**Ionisation energy, electron affinity and minimum direct gap across films that contain aluminium**

This brief covers 8 films that contain aluminium. The ionisation energy, electron affinity and minimum direct gap in the table come from my vdW-DF-cx calculations in SIESTA. I used structures that had already been relaxed with r2SCAN.

| crystal | crystal structure | film | ionisation energy (eV) | electron affinity (eV) | minimum direct gap (eV) |
|---|---|---|---|---|---|
| ScAl3N4(11-20) | P3m1 | 8.0 Å | 4.861 | 2.32 | 2.54 |
| Sc4AlGaN6(010) | C2/m | 13.8 Å | 3.057 | 2.41 | 0.65 |
| AlN(10-10) | wurtzite | 13.5 Å | 5.682 | 2.89 | 2.87 |
| Sc4AlN5(010) | Immm | 8.9 Å | 3.586 | 3.24 | 0.35 |
| Al2GaIn2As5(11-20) | R3m | 4.1 Å | 5.310 | 3.48 | 1.96 |
| Al3InN4(010) | Cm | 6.4 Å | 5.559 | 3.74 | 1.82 |
| Al4SbAs2P(11-20) | P3m1 | 10.2 Å | 4.907 | 3.76 | 1.28 |
| Al5AsP4(100) | Imm2 | 7.8 Å | 5.532 | 4.14 | 1.44 |

The ionisation energy and the minimum direct gap tend to rise together in this table. I note an exception in Al5AsP4(100) and ScAl3N4(11-20). The ionisation energy is 5.532 eV for Al5AsP4(100) and 4.861 eV for ScAl3N4(11-20), and the minimum direct gap is 1.44 eV and 2.54 eV, so the minimum direct gap of Al5AsP4(100) is smaller.